Calculated distance to the site's neighbours and change in volume per atom for point defects in crystals that contain hafnium

Below are the distance to the site's neighbours and change in volume per atom of 10 point defects in crystals that contain hafnium. All values were calculated with PBE+D3(BJ) in VASP.

| crystal | crystal structure | defect | mean distance to neighbours (Å) | change in volume (%) |
|---|---|---|---|---|
| HfSe2 | CdI2 type | 25% Br, −0.75% biaxial strain in the (0001) plane | 2.76 | 1.4 |
| ZrHfTeS3 | P3m1 | 16.7% As | 2.75 | -1.9 |
| HfSn2S6 | C2/m | As-doped, cell of 27 atoms | 2.70 | -1.6 |
| ZrHfSe2S2 | P3m1 | Br-doped, cell of 24 atoms | 2.77 | -0.2 |
| HfSnS4 | P3m1 | 25% P | 2.69 | -1.7 |
| HfTiS4 | P-3m1 | 25% Sb | 2.57 | 1.7 |
| Hf3Se2S4 | Cm | Bi-doped, cell of 27 atoms | 3.03 | 1.5 |
| ZrHfSnSe6 | P3m1 | Sc-doped, cell of 36 atoms | 2.69 | -1.0 |
| HfTiSe2S2 | P-3m1 | Ta-doped, cell of 24 atoms | 2.59 | -2.1 |
| ZrHfNbS6 | Cm | 8.33% P | 2.52 | -0.1 |

The change in volume per atom does not follow the distance to the site's neighbours in any clear way for these crystals. The change in volume per atom ranges from -2.1 % for Ta-doped HfTiSe2S2 to 1.7 % for HfTiS4 with 25% Sb. The distance to the site's neighbours is almost equal for HfSe2 with 25% Br and ZrHfTeS3 with 16.7% As, at 2.76 Å and 2.75 Å, while the change in volume per atom differs clearly, at 1.4 % and -1.9 %. Taking the 3 crystals that contain tin separately, their mean change in volume per atom is -1.4 %, compared with 0.0 % for the remaining crystals.